**Formation energy and density of states near the Fermi level in crystals that contain tellurium**

Calculations with PBE in VASP give the formation energy and density of states near the Fermi level shown here. The set holds 11 crystals that contain tellurium.

| crystal | structure | formation energy (eV/atom) | DOS within 0.2 eV of the Fermi level (states/eV per atom) |
|---|---|---|---|
| LaTe | NiAs type | -1.5187 | 0.754 |
| InBiTeO2 | I4mm | -0.9065 | 0.200 |
| GaBiTeO2 | I4mm | -0.8305 | 0.213 |
| NbMoTe2Se2 | P2/m | -0.4612 | 0.475 |
| IrTeSe | Pmn2_1 | -0.2154 | 0.821 |
| Ni2Pd2Te2SeS | P3m1 | -0.2110 | 0.591 |
| GaCuTeS | Pm | -0.1733 | 0.693 |
| Cd2FeAgTe4 | Cm | -0.1580 | 0.565 |
| Hg3PbTe2Se2 | R3m | -0.1238 | 0.385 |
| GaAuTeS | Pm | -0.1178 | 0.497 |
| Cu2Te | antifluorite | 0.1010 | 0.047 |

Density of states near the Fermi level spans from 0.047 states/eV per atom for Cu2Te to 0.821 states/eV per atom for IrTeSe. So IrTeSe has the highest density of states near the Fermi level and Cu2Te the lowest density of states near the Fermi level. Density of states near the Fermi level and formation energy do not follow each other in any clear way in this set.